Below are the estimated Vickers hardness and longitudinal speed of sound of 16 crystals that contain phosphorus, all calculated with PBE using VASP 6.6.1. Calculations of this kind do not show whether all of these crystals can be made, and some of them exist only on paper.

| crystal | structure | estimated Vickers hardness (GPa) | longitudinal speed of sound (km/s) |
|---|---|---|---|
| GaInSbP | P3m1 | 4 | 4.1 |
| In6AsP5 | C222 | 5 | 4.6 |
| Ga2In2SbP3 | Cmm2 | 5 | 4.6 |
| GaInAsP | I2_12_12_1 | 5 | 4.7 |
| Al2In2SbAsP2 | Pmm2 | 5 | 4.9 |
| AlGa3Sb2P2 | Amm2 | 6 | 4.9 |
| InBSbP | P3m1 | 7 | 5.0 |
| GaIn2P3 | Cmc2_1 | 5 | 5.0 |
| Ga2InAsP2 | Imm2 | 6 | 5.1 |
| Al2Ga2SbAs2P | Amm2 | 6 | 5.2 |
| AlIn2P3 | I-4m2 | 5 | 5.4 |
| Al4SbAs2P | P-42m | 6 | 5.7 |
| Al5SbAs3P | Imm2 | 6 | 5.8 |
| Al5As4P | R3m | 6 | 6.1 |
| Al2GaAsP2 | Imm2 | 7 | 6.4 |
| GaAlP2 | P3m1 | 7 | 6.7 |

Of the crystals in the table, GaAlP2 has the highest longitudinal speed of sound, at 6.7 km/s, and GaInSbP has the lowest longitudinal speed of sound, at 4.1 km/s. Where the longitudinal speed of sound is higher, the estimated Vickers hardness is mostly higher too. Against this trend, AlIn2P3 has an estimated Vickers hardness of 5 GPa, which is lower than the 6 GPa of AlGa3Sb2P2, although its longitudinal speed of sound of 5.4 km/s is higher than the 4.9 km/s of AlGa3Sb2P2. The 9 crystals that contain indium have a mean longitudinal speed of sound of 4.8 km/s, the others a mean of 5.8 km/s.